The entries in the table are the density of states near the Fermi level and work function of 10 films with (11-20) faces, computed with r2SCAN in the unnamed plane-wave code. The geometries entering these calculations come from an earlier relaxation with LDA.

| crystal | crystal structure | film | DOS within 0.2 eV of the Fermi level (states/eV per atom) | work function (eV) |
|---|---|---|---|---|
| WMoN2(11-20) | P3m1 | 5.6 Å | 0.47 | 4.353 |
| Co2NiPt3(11-20) | – | 8 Å, Ni at the surface | 0.91 | 4.763 |
| Si3Ge3Sn2C2(11-20) | R3m | 7.4 Å | 0.25 | 4.523 |
| HfTiTaN3(11-20) | P3m1 | 9.2 Å | 0.46 | 3.388 |
| Co2Pt3Ir(11-20) | – | 8 Å, Ir at the surface | 0.91 | 5.109 |
| NiCu3(11-20) | R-3m | 3.7 Å | 0.76 | 4.447 |
| TaNbC2(11-20) | P-6m2 | 7.5 Å | 0.36 | 3.816 |
| CoPt(11-20) | R-3m | 6.6 Å | 0.91 | 4.762 |
| FeCo2Pt3(11-20) | – | 8 Å, Fe at the surface | 0.80 | 4.747 |
| CaMn2AsP(11-20) | P3m1 | 3.7 Å | 0.56 | 3.508 |

Of the crystals listed, Co2Pt3Ir(11-20) has the largest work function, 5.109 eV, and HfTiTaN3(11-20) the smallest, 3.388 eV. There is a general tendency in the table for the work function to be larger when the density of states near the Fermi level is higher. CaMn2AsP(11-20) and Si3Ge3Sn2C2(11-20) go against this trend. CaMn2AsP(11-20) has the higher density of states near the Fermi level of the two (0.56 states/eV per atom against 0.25 states/eV per atom), yet its work function, 3.508 eV, is smaller than that of Si3Ge3Sn2C2(11-20), 4.523 eV. The mean work function is 4.845 eV for the 4 crystals that contain platinum and 4.006 eV for all other crystals in the table.